Table of minimum direct gaps for crystals of space group Fm-3m that contain oxygen

I have now computed minimum direct gaps for 9 crystals of space group Fm-3m that contain oxygen with PBE0, running VASP, and the results are collected in the following table. Before these calculations, the structures had been relaxed with PBE. Mean atomic masses follow from the formulas alone. They are not output of the calculations.

```
crystal	minimum direct gap (eV)	mean atomic mass (u)
Ba2ZrTiO6	4.5	50.97
TiSnPb2O6	4.9	67.70
Ba2TiPbO6	3.4	62.57
Ba2LaNbO6	5.2	60.25
Ba2YNbO6	5.2	55.25
Ba2ScNbO6	4.9	50.85
Ca6SnPbO2	1.0	59.84
Ba2HfTiO6	4.6	59.70
Ba2YbSbO6	5.7	66.55
```

In this table, the mean atomic mass and the minimum direct gap show no clear connection.